This table covers 14 crystals of space group Pm that contain tin. For each, it gives the Young's modulus, Poisson's ratio and Debye temperature, calculated with PET-OMat-S in UPET 0.3.1.

```
crystal,Young's modulus (GPa),Poisson's ratio,elastic Debye temperature (K)
Ni2CuAg3Sn2,46,0.42,173.67
Ni3Au3Sn2,66,0.41,179.24
CuAg3Pd2Sn2,56,0.41,183.79
InCuAg4Sn2,36,0.40,149.64
In3Ni3Sn2,53,0.38,192.54
HfSi2GeSn2N8,135,0.36,415.55
Ni3Sn2BiSb,97,0.32,248.97
HfSn2N4,103,0.31,314.56
Ti2V2Si3Sn,162,0.30,454.93
Si5SnN8,226,0.29,705.48
Ge12SnC3,102,0.26,333.78
Ge12SnPb3,67,0.26,230.46
Sr4Ca4GeSn3,44,0.24,220.57
Si7Sn,123,0.23,483.10
```

- The highest Poisson's ratio in the table belongs to Ni2CuAg3Sn2 (0.42). The lowest Poisson's ratio belongs to Si7Sn (0.23).
- Debye temperature and Poisson's ratio mostly run in opposite directions. A higher Debye temperature usually comes with a lower Poisson's ratio.
- An exception is HfSi2GeSn2N8. Its Debye temperature of 415.55 K is higher than the 220.57 K of Sr4Ca4GeSn3. Its Poisson's ratio of 0.36 is higher than the 0.24 of Sr4Ca4GeSn3.
- Ti2V2Si3Sn and Ge12SnPb3 form another counterexample. The Debye temperature of Ti2V2Si3Sn is higher (454.93 K against 230.46 K), while its Poisson's ratio is higher (0.30 against 0.26).